The table lists the substitution energy and maximum atomic spin moment of 11 point defects in crystals that contain gallium, calculated with PBE in Quantum ESPRESSO.

| crystal | crystal structure | defect | substitution energy (eV) | max. spin moment of an atom (μB) |
|---|---|---|---|---|
| GaFeO3 | R32 | In-doped, cell of 40 atoms | 1.00 | 3.80 |
| Al2GaN3 | R3 | Fe-doped, cell of 48 atoms | 1.87 | 3.46 |
| AlGaIn2N4 | I-4 | Cd-doped, cell of 32 atoms | 3.45 | 0.15 |
| Ti2GaCuO6 | R3 | Hg-doped, cell of 40 atoms | 3.76 | 0.24 |
| Ga2O3 | C2/m | N-doped, cell of 30 atoms | 4.19 | 0.60 |
| AlGaO3 | R3c | Cd-doped, cell of 40 atoms | 4.23 | 0.10 |
| Al5GaN6 | P31m | C-doped, cell of 36 atoms | 4.40 | 0.34 |
| Al3GaO6 | R-3 | Pb-doped, cell of 40 atoms | 4.88 | 0.16 |
| GaInO3 | Cm | Hg-doped, cell of 30 atoms | 5.21 | 0.13 |
| GaAlN2 | C222 | Hg-doped, −0.5% biaxial strain in the (110) plane, cell of 32 atoms | 6.92 | 0.11 |
| GaBO3 | R-3c | Cd-doped, cell of 40 atoms | 8.20 | 0.14 |

In-doped GaFeO3 has the largest maximum atomic spin moment in the table, at 3.80 μB, and Cd-doped AlGaO3 the smallest, at 0.10 μB. Where the maximum atomic spin moment is larger, the substitution energy is mostly lower. C-doped Al5GaN6 departs from this tendency: its maximum atomic spin moment is larger than that of Cd-doped AlGaIn2N4 (0.34 μB against 0.15 μB), yet its substitution energy is higher (4.40 eV against 3.45 eV). A further exception is Cd-doped GaBO3. Compared with Cd-doped AlGaO3, it shows a larger maximum atomic spin moment (0.14 μB versus 0.10 μB) but a substitution energy that is higher (8.20 eV versus 4.23 eV).

The defect energies refer to neutral defects, with atoms exchanged with the pure elements.